The table below gives the mean nearest-neighbour distance, surface energy and work function for 9 films that contain hafnium. All numbers come from PBE calculations run in VASP.

```
crystal          crystal structure    film  mean nearest-neighbour distance (Å)  surface energy (J/m²)  work function (eV)
HfP(001)                 rock salt   7.9 Å                                2.530                  0.732               3.651
Hf2TiN3(110)                I4/mmm   4.5 Å                                2.162                  1.449               2.640
Hf2Ag(100)                  I4/mmm   6.4 Å                                2.981                  1.795               3.537
Hf2S(10-10)               P6_3/mmc   8.8 Å                                2.575                  2.046               3.913
Hf2Cu(001)                  I4/mmm  22.3 Å                                2.827                  2.580               3.907
HfSiC2(11-20)               P6_3mc   5.0 Å                                1.917                  1.615               3.667
MgHf(11-20)                WC type   6.1 Å                                2.932                  1.324               3.455
HfTiSi2Ge2(110)               F222   6.5 Å                                2.528                  1.476               4.552
ZrHfC2(11-20)                 R-3m   9.9 Å                                2.227                  3.393               3.358
```

There is no obvious pattern linking the work function to the surface energy in these data. The surface energy ranges from 0.732 J/m² for HfP(001) to 3.393 J/m² for ZrHfC2(11-20).